**Crystals that contain indium: density, Debye temperature, longitudinal speed of sound and Young's modulus**

What follows is a table of 13 crystals that contain indium. The density, Debye temperature, longitudinal speed of sound and Young's modulus in it were calculated at the PBE level with the unnamed plane-wave code.

```
crystal,structure,density (g/cm³),elastic Debye temperature (K),longitudinal speed of sound (km/s),Young's modulus (GPa)
Ga3InN4,P3m1,6.165,522,6.6,212.64
Sr4In2PN,Amm2,4.253,196,3.3,36.86
GaIn2Sb2As,P3m1,5.334,217,3.7,58.84
Y2InTl5,I4/mmm,10.114,139,2.6,42.45
InCd3,Cu3Au type,7.801,88,2.4,12.57
YIn2N3,P-3m1,7.339,469,6.0,213.18
MgIn3,I4/mmm,6.013,129,2.8,21.41
Ga3InS6,R3,4.341,287,5.0,63.17
ZnIn2Se4,I-4,5.107,197,3.2,42.37
ScGaIn2O6,P-6m2,5.810,477,6.5,169.98
Y2Ga5In,I4/mmm,6.453,269,4.1,82.13
GaIn2N3,Cm,6.503,430,5.8,167.88
TaInO3,R32,7.479,238,4.3,64.51
```

There is no clear trend linking longitudinal speed of sound and density among the entries here. Averaged over the 3 crystals that contain yttrium, the density comes to 7.969 g/cm³, compared with 5.881 g/cm³ for the remaining ones. Keep in mind that volumes from PBE tend to be a little larger than measured ones, which makes the densities a little too low. These numbers do not show which of the crystals can be made. Some of them have so far only been described on paper.